This table holds the calculated mean nearest-neighbour distance and density of 13 crystals that contain cobalt. The calculations were done in UPET at the PET-MAD-S 1.6 level. No calculation is involved in the mean atomic mass. It is fixed by the formula.

```json
[
  {"crystal": "CoNi2RuSi8 (R-3m)", "mean nearest-neighbour distance (Å)": 2.32, "density (g/cm³)": 5.22, "mean atomic mass (u)": 41.8},
  {"crystal": "Co2Pt2Si3Ge (Pm)", "mean nearest-neighbour distance (Å)": 2.35, "density (g/cm³)": 10.09, "mean atomic mass (u)": 83.1},
  {"crystal": "CoGe (C2/m)", "mean nearest-neighbour distance (Å)": 2.37, "density (g/cm³)": 8.45, "mean atomic mass (u)": 65.8},
  {"crystal": "Nb7Co6 (R-3m)", "mean nearest-neighbour distance (Å)": 2.54, "density (g/cm³)": 9.01, "mean atomic mass (u)": 77.2},
  {"crystal": "Al3Co2CuW2 (Pmmm)", "mean nearest-neighbour distance (Å)": 2.57, "density (g/cm³)": 9.91, "mean atomic mass (u)": 78.8},
  {"crystal": "TaNbCo6 (P-6m2)", "mean nearest-neighbour distance (Å)": 2.46, "density (g/cm³)": 11.14, "mean atomic mass (u)": 78.4},
  {"crystal": "AlCo2Bi (P2_1)", "mean nearest-neighbour distance (Å)": 2.47, "density (g/cm³)": 9.98, "mean atomic mass (u)": 88.5},
  {"crystal": "Al5Co2 (C2/m)", "mean nearest-neighbour distance (Å)": 2.47, "density (g/cm³)": 4.47, "mean atomic mass (u)": 36.1},
  {"crystal": "CoMoB (Pnma)", "mean nearest-neighbour distance (Å)": 2.16, "density (g/cm³)": 9.11, "mean atomic mass (u)": 55.2},
  {"crystal": "CoNi3Si2Ge2 (Pm)", "mean nearest-neighbour distance (Å)": 2.29, "density (g/cm³)": 7.25, "mean atomic mass (u)": 54.6},
  {"crystal": "CoNi2Si6 (Immm)", "mean nearest-neighbour distance (Å)": 2.30, "density (g/cm³)": 5.02, "mean atomic mass (u)": 38.3},
  {"crystal": "Ta2Co3IrRu2 (C2/m)", "mean nearest-neighbour distance (Å)": 2.65, "density (g/cm³)": 14.47, "mean atomic mass (u)": 116.6},
  {"crystal": "AlCoW (P3_112)", "mean nearest-neighbour distance (Å)": 2.57, "density (g/cm³)": 11.18, "mean atomic mass (u)": 89.9}
]
```

Of all crystals here, CoMoB comes out with the smallest mean nearest-neighbour distance, 2.16 Å. At the other end is Ta2Co3IrRu2, with 2.65 Å. Crystals with a higher mean atomic mass mostly have a larger mean nearest-neighbour distance as well. CoMoB and Al5Co2 go against this tendency. With a mean atomic mass of 55.2 u, CoMoB is above Al5Co2 (36.1 u), while the mean nearest-neighbour distance of CoMoB, 2.16 Å, is smaller than that of Al5Co2, 2.47 Å.